Calculated values of band gaps for crystals that contain sulfur

The table lists the band gaps of 8 crystals that contain sulfur, calculated with G0W0@LDA in ABINIT. Before the properties were calculated, each structure had been relaxed at the r2SCAN level. The values of mean atomic mass were taken from the formulas and were not part of the computed results.

```json
[
  {"crystal": "Au2S (Pn-3m)", "band gap (eV)": 2.786, "mean atomic mass (u)": 142.0},
  {"crystal": "SnSeS (Cc)", "band gap (eV)": 2.403, "mean atomic mass (u)": 76.6},
  {"crystal": "AlAuS2 (P6_3/mmc)", "band gap (eV)": 2.543, "mean atomic mass (u)": 72.0},
  {"crystal": "SrS (rock salt)", "band gap (eV)": 4.186, "mean atomic mass (u)": 59.8},
  {"crystal": "ZnS (zinc blende)", "band gap (eV)": 3.349, "mean atomic mass (u)": 48.7},
  {"crystal": "KNbS3 (R3m)", "band gap (eV)": 1.558, "mean atomic mass (u)": 45.6},
  {"crystal": "AlCuS2 (P6_3/mmc)", "band gap (eV)": 2.405, "mean atomic mass (u)": 38.7},
  {"crystal": "CaS (rock salt)", "band gap (eV)": 4.213, "mean atomic mass (u)": 36.1}
]
```

With 4.213 eV, CaS showed the largest band gap of all entries. At the other end, the band gap of KNbS3 was 1.558 eV. In this set of crystals, the mean atomic mass varied without any apparent dependence on the band gap.